# Energy above the bulk and mean nearest-neighbour distance for a set of sheets that contain antimony

Listed below are the energy above the bulk and mean nearest-neighbour distance of 11 sheets that contain antimony. None of the values is taken from experiment: each was calculated with LDA, with VASP 6.6.1 used for the runs.

```
crystal,form,energy above the bulk (J/m²),mean nearest-neighbour distance (Å)
SnSb2Te4,single layer,0.326,3.024
Sb2Te3,3 layers,0.334,3.012
BiSbTe2Se,single layer,0.296,2.983
GeSb2Te4,2 layers,0.380,2.945
GeSb2Te3Se,single layer,0.393,2.881
BiSbSe3,single layer,0.289,2.831
Sb2TeSeS,3 layers,0.286,2.807
SnBiSbS4,single layer,0.213,2.742
BiSbS3,3 layers,0.218,2.719
Sb2IBrO2,single layer,0.173,2.548
Sb2S3,2 layers,0.175,2.498
```

A tendency can be seen in the table: where the mean nearest-neighbour distance is larger, the energy above the bulk is usually higher too. Exceptions do occur. For SnSb2Te4, a mean nearest-neighbour distance of 3.024 Å is found together with an energy above the bulk of 0.326 J/m², and for GeSb2Te3Se, a mean nearest-neighbour distance of 2.881 Å together with an energy above the bulk of 0.393 J/m². Thus SnSb2Te4 has the larger mean nearest-neighbour distance, but its energy above the bulk is lower. The energy above the bulk ranges from 0.173 J/m² for Sb2IBrO2 to 0.393 J/m² for GeSb2Te3Se.